The table below lists the effective electron mass, effective hole mass and band gap of 8 crystals of three elements, as calculated with LDA in FLEUR.

| crystal | electron mass (mₑ) | hole mass (mₑ) | band gap (eV) |
|---|---|---|---|
| BaCaH4 (P-6m2) | 0.44 | 0.27 | 0.3 |
| Cs3KCl4 (Im-3m) | 0.44 | 1.03 | 4.7 |
| ScAlO3 (cubic perovskite) | 0.58 | 0.63 | 1.4 |
| Si3SnC4 (P-43m) | 0.59 | 0.61 | 1.7 |
| Sc3In2N5 (R-3m) | 0.60 | 0.39 | 1.1 |
| ScInN2 (Pmmn) | 0.66 | 0.56 | 1.7 |
| LaScO3 (P3m1) | 1.02 | 2.07 | 3.5 |
| LaLuO3 (P3m1) | 1.11 | 1.16 | 4.0 |

A tendency can be seen for the effective hole mass to be larger in those crystals whose band gap is larger. Cs3KCl4 and LaScO3 illustrate that the relation is not strict: Cs3KCl4 has the larger band gap of the two (4.7 eV against 3.5 eV), yet the smaller effective hole mass (1.03 mₑ against 2.07 mₑ).